**Density of states near the Fermi level and mean nearest-neighbour distance across crystals of space group P4/mmm**

Below are calculated density of states near the Fermi level and mean nearest-neighbour distance for 11 crystals of space group P4/mmm. Method: PBE, program: VASP 6.6.1. Mean atomic mass is listed for reference. It follows from the formula.

```
crystal    mean atomic mass (u)  DOS within 0.2 eV of the Fermi level (states/eV per atom)  mean nearest-neighbour distance (Å)
Ca2TiMoO6                    32                                                        0.3                               2.0942
Al4CuRu                      45                                                        0.4                               2.5410
Ce2AlFeO6                    46                                                        1.6                               2.0399
Li2GaPTe                     48                                                        0.3                               2.5807
Al3Ga2Ni5                    51                                                        0.4                               2.5122
RbLaRu2O6                    52                                                        0.7                               2.1293
Al4CuPt                      61                                                        0.4                               2.5448
BeHgS2                       68                                                        0.2                               2.5752
Al3Pt                        69                                                        0.3                               2.7268
Ti2CuPt                      89                                                        1.3                               2.6997
La2GaCu                     103                                                        0.9                               3.2096
```

The mean nearest-neighbour distance runs from 2.0399 Å for Ce2AlFeO6 up to 3.2096 Å for La2GaCu. There is a rough trend. A larger mean nearest-neighbour distance usually comes with a higher mean atomic mass. Compare Al4CuRu and RbLaRu2O6: Al4CuRu has a mean nearest-neighbour distance of 2.5410 Å and RbLaRu2O6 one of 2.1293 Å, so Al4CuRu has the larger mean nearest-neighbour distance. Its mean atomic mass is lower, though: 45 u for Al4CuRu, 52 u for RbLaRu2O6.